Calculated band gaps of crystals that contain phosphorus

The table below lists the band gaps of 6 crystals that contain phosphorus, calculated with PBEsol in SIESTA 5.4.2. Structural relaxation preceded the calculations and was done with PBE. The mean atomic mass is not a result of the calculations but follows directly from the formula.

```
crystal        structure  band gap (eV)  mean atomic mass (u)
BaSrPd4P4           C2/m            0.0                 77.45
TaNbMo2P4           Pmm2            0.0                 73.71
AlGa3In4As2P6         Pm            0.2                 64.44
VMoP2              P-6m2            0.0                 52.21
Ga3P2N                Cc            0.9                 47.52
Al3AsP2             P3m1            1.5                 36.30
```

Across the table, band gap and mean atomic mass tend to move in opposite directions: where the band gap is larger, the mean atomic mass is mostly lower. For AlGa3In4As2P6 and VMoP2, the tendency is reversed. Although AlGa3In4As2P6 has the larger band gap (0.2 eV against 0.0 eV), its mean atomic mass of 64.44 u is higher than that of VMoP2, 52.21 u.

Not all of these crystals need to be makeable, and calculations of this kind do not settle the question. Some exist only on paper.